Calculated values of density of states near the Fermi level and maximum atomic spin moment for 10 point defects in crystals that contain aluminium follow. All runs used PBEsol in VASP.

```
crystal,crystal structure,defect,DOS within 0.4 eV of the Fermi level (states/eV per atom),max. spin moment of an atom (μB)
Ti2Al3Co3,R3m,16.7% Cd,1.026,1.850
AlFe3,Fm-3m,"Fe-on-Al antisite, cell of 32 atoms",1.020,2.326
AlCoAg,P3m1,"Cd-doped, cell of 27 atoms",0.765,1.085
AlFe3H,Pm-3m,"Fe vacancy, cell of 39 atoms",0.743,2.129
Mn2AlB2,Cmmm,20% Pb,0.634,0.446
MnAl,P4/mmm,"Fe-doped, cell of 32 atoms",0.607,2.286
Al2CoNi,Cmmm,"Zn-doped, +0.5% biaxial strain in the (001) plane, cell of 32 atoms",0.545,0.147
Al4Co2NiIr,Pmm2,"Co-on-Ni antisite, cell of 32 atoms",0.466,0.348
Al4CoCu2Ir,P4mm,25% Ge,0.411,0.002
Al5Ni2Ru3,P2/m,16.7% Mn,0.400,2.417
```

The maximum atomic spin moment does not follow the density of states near the Fermi level in any clear way here. Al5Ni2Ru3 with 16.7% Mn has the largest maximum atomic spin moment in the table (2.417 μB), and Al4CoCu2Ir with 25% Ge has the smallest (0.002 μB). Mean maximum atomic spin moment: 0.686 μB for the 5 crystals that contain cobalt, 1.921 μB for the rest.